## Table of lattice parameter c and density for crystals of space group Cmme that contain phosphorus

This update covers 6 crystals of space group Cmme that contain phosphorus, with the lattice parameter c and density of each calculated with PBEsol in VASP.

| crystal | c (Å) | density (g/cm³) |
|---|---|---|
| Cd3BiP | 6.34 | 7.428 |
| Cd3SbP | 6.60 | 6.309 |
| Cd3AsP | 6.27 | 6.053 |
| Zn3AsP | 5.79 | 5.338 |
| Mg3SbP | 6.26 | 3.083 |
| Mg3AsP | 6.07 | 2.655 |

Cd3SbP comes out on top for lattice parameter c with 6.60 Å, while Zn3AsP sits at the bottom with 5.79 Å. On the whole, the density follows the lattice parameter c upward, although some crystals may not fit the trend. A case that breaks the pattern is Cd3SbP next to Cd3BiP. Its lattice parameter c is larger, 6.60 Å compared with 6.34 Å, and still its density is lower, 6.309 g/cm³ compared with 7.428 g/cm³.